The table lists the surface energy, density of states near the Fermi level and work function of 9 films that contain palladium, which we calculate with PBEsol in VASP.

```json
[
  {"crystal": "PdSe(10-10)", "crystal structure": "NiAs type", "film": "6.6 Å", "surface energy (J/m²)": 0.54, "DOS within 0.2 eV of the Fermi level (states/eV per atom)": 0.494, "work function (eV)": 5.253},
  {"crystal": "PdSe2(001)", "crystal structure": "Pa-3", "film": "9.4 Å", "surface energy (J/m²)": 0.35, "DOS within 0.2 eV of the Fermi level (states/eV per atom)": 0.410, "work function (eV)": 4.817},
  {"crystal": "Pd6Si2Ge(10-10)", "crystal structure": "P-62m", "film": "22.7 Å", "surface energy (J/m²)": 1.69, "DOS within 0.2 eV of the Fermi level (states/eV per atom)": 0.213, "work function (eV)": 4.805},
  {"crystal": "Ni2Pd4Si3(010)", "crystal structure": "Amm2", "film": "10.6 Å", "surface energy (J/m²)": 2.13, "DOS within 0.2 eV of the Fermi level (states/eV per atom)": 0.306, "work function (eV)": 4.804},
  {"crystal": "PdSi(010)", "crystal structure": "Pnma", "film": "13.8 Å", "surface energy (J/m²)": 1.62, "DOS within 0.2 eV of the Fermi level (states/eV per atom)": 0.342, "work function (eV)": 4.734},
  {"crystal": "MnPdTe2(10-10)", "crystal structure": "P-3m1", "film": "3.6 Å", "surface energy (J/m²)": 0.52, "DOS within 0.2 eV of the Fermi level (states/eV per atom)": 0.643, "work function (eV)": 4.674},
  {"crystal": "PdGe(100)", "crystal structure": "Pnma", "film": "8.6 Å", "surface energy (J/m²)": 1.56, "DOS within 0.2 eV of the Fermi level (states/eV per atom)": 0.380, "work function (eV)": 4.670},
  {"crystal": "CuAgPdSn(100)", "crystal structure": "Pmn2_1", "film": "9.0 Å", "surface energy (J/m²)": 1.01, "DOS within 0.2 eV of the Fermi level (states/eV per atom)": 0.381, "work function (eV)": 4.641},
  {"crystal": "MgPd3(111)", "crystal structure": "Cu3Au type", "film": "9.0 Å", "surface energy (J/m²)": 1.46, "DOS within 0.2 eV of the Fermi level (states/eV per atom)": 0.921, "work function (eV)": 4.632}
]
```

Sorting by surface energy, we find that the density of states near the Fermi level mostly falls as the surface energy rises. MgPd3(111) departs from this tendency. Its surface energy is higher than that of PdSe2(001) (1.46 J/m² against 0.35 J/m²), but its density of states near the Fermi level is higher (0.921 states/eV per atom against 0.410 states/eV per atom).